Calculated transverse speed of sound, longitudinal speed of sound and elastic constant C12 for crystals of space group P-3m1

This brief covers 10 crystals of space group P-3m1. Their transverse speed of sound, longitudinal speed of sound and elastic constant C12 were calculated with rigid-ion Morse, run in LAMMPS. Mean atomic masses are given for reference and follow from the formulae. Not all of these crystals need be makeable, as calculations of this kind do not show that, and some exist only on paper.

```
crystal       transverse speed of sound (km/s)  longitudinal speed of sound (km/s)  mean atomic mass (u)  C12 (GPa)
Zr2GeO6                                  4.314                                8.44                    39      196.9
BaSr2Zr3O9                               4.268                                7.54                    49      103.7
Ba2SrZr3O9                               4.171                                7.34                    52      103.9
Ba2CaTi3O9                               4.074                                7.28                    40      105.7
BaSr2ZrTi2O9                             4.073                                7.28                    43      110.6
Mn2NiO3                                  3.856                                6.71                    36       91.1
BaSr2TiSn2O9                             3.814                                6.69                    49       98.9
BaSr2Sn3O9                               3.740                                6.49                    54       93.0
Ca2ZnO3                                  3.502                                6.78                    32      112.0
BaSr2O3                                  2.584                                4.63                    60       39.0
```

Where the longitudinal speed of sound is higher, the elastic constant C12 is mostly higher too. Compare BaSr2Zr3O9 with Ca2ZnO3: the longitudinal speed of sound is 7.54 km/s against 6.78 km/s, so higher for BaSr2Zr3O9, while the elastic constant C12 of BaSr2Zr3O9 is lower, 103.7 GPa against 112.0 GPa.